### Computed values for crystals that contain silicon: mean nearest-neighbour distance and density

The table covers 10 crystals that contain silicon. Its columns give the mean nearest-neighbour distance and density, as calculated with MS-PBEl in VASP.

| crystal | structure | mean nearest-neighbour distance (Å) | density (g/cm³) |
|---|---|---|---|
| SiO2 | Pa-3 | 1.8264 | 4.47 |
| V3WSi2C2 | P3m1 | 2.1765 | 7.41 |
| FeSi | CsCl type | 2.3688 | 6.81 |
| Si3Sn | R3m | 2.4219 | 3.56 |
| Pt3Si2 | P-3m1 | 2.4598 | 13.59 |
| Si5Sn7 | Pm | 2.5517 | 4.76 |
| Ta2Si3Ge | Amm2 | 2.6938 | 9.65 |
| BaSi2 | CdI2 type | 2.7374 | 4.17 |
| Mg2Si | antifluorite | 2.7587 | 1.97 |
| Cd2Si | antifluorite | 2.7822 | 6.33 |

Of the crystals in the table, Cd2Si has the largest mean nearest-neighbour distance, at 2.7822 Å. SiO2 has the smallest, at 1.8264 Å. These crystals show no clear trend in the mean nearest-neighbour distance with the density.